Computed band gap, lattice parameter a and density for crystals with the zinc-blende structure that contain arsenic

The table lists the band gap, lattice parameter a and density of 8 crystals with the zinc-blende structure that contain arsenic, calculated with r2SCAN in VASP 6.6.1. The listed mean atomic mass derives from composition alone, not from the calculations.

```
crystal  band gap (eV)   a (Å)  mean atomic mass (u)  density (g/cm³)
ScAs             1.890  6.0961                    60             3.51
AlAs             1.804  5.6765                    51             3.70
LaAs             1.681  6.7967                   107             4.52
BAs              1.377  4.7865                    43             5.19
TiAs             0.000  5.7384                    61             4.32
AsTe             0.000  6.5856                   101             4.71
TlAs             0.000  6.2656                   140             7.54
SnAs             0.000  6.3790                    97             4.95
```

The band gap is usually smaller where the density is higher. The trend does not hold for BAs and TiAs, among others: BAs has the higher density of the two (5.19 g/cm³ against 4.32 g/cm³) but a larger band gap (1.377 eV against 0.000 eV).